Summary of formation energy and bulk modulus across crystals that contain iron

Entries: 6 crystals that contain iron. Columns: formation energy and bulk modulus, as calculated with SevenNet-0 in SevenNet.

```
crystal       structure  formation energy (eV/atom)  bulk modulus (GPa)
Fe5Ni              Cmmm                       0.006                  82
FeNiPt2          P4/mmm                      −0.164                 184
Fe2CoNiPt3Rh         Pm                      −0.102                 190
CrFe          CsCl type                       0.007                 249
Fe2NiCu2           Immm                       0.062                 156
MnFe2CoB2            Cm                      −0.351                 189
```

CrFe has the highest bulk modulus (249 GPa), Fe5Ni the lowest (82 GPa). No clear link between the formation energy and the bulk modulus is visible here.